Crystals of space group F-43m that contain oxygen: net spin moment per atom, band gap, lattice parameter a and minimum optical phonon frequency

For 6 crystals of space group F-43m that contain oxygen, the net spin moment per atom, band gap, lattice parameter a and minimum optical phonon frequency were calculated with PBEsol, using the unnamed plane-wave code. The results are given in the following table.

| crystal | net moment per atom (μB) | band gap (eV) | a (Å) | min. optical phonon at Γ (cm⁻¹) |
|---|---|---|---|---|
| BaCaGaRuO6 | 0.294 | 0.00 | 7.817 | −173 |
| BaCaInRuO6 | 0.300 | 0.25 | 8.076 | −197 |
| TiNi4SiO8 | 0.571 | 0.77 | 8.147 | 151 |
| TiNi4GeO8 | 0.571 | 0.51 | 8.233 | 158 |
| TiNi4SnO8 | 0.571 | 0.27 | 8.379 | 141 |
| TiNi4PbO8 | 0.553 | 0.00 | 8.466 | 106 |

The data show that a larger net spin moment per atom is usually found alongside a larger band gap. Compared with TiNi4PbO8, BaCaInRuO6 has a larger band gap, 0.25 eV against 0.00 eV. Its net spin moment per atom, however, is smaller: 0.300 μB against 0.553 μB. The band gap drops at each step of the series TiNi4SiO8 0.77 eV, TiNi4GeO8 0.51 eV, TiNi4SnO8 0.27 eV, TiNi4PbO8 0.00 eV, in which one element descends its group. In the phonon data tabulated below, imaginary frequencies appear with a negative sign. A structure with such a frequency is not stable in this form. These results say nothing about whether every crystal listed can be synthesised. Several exist only on paper.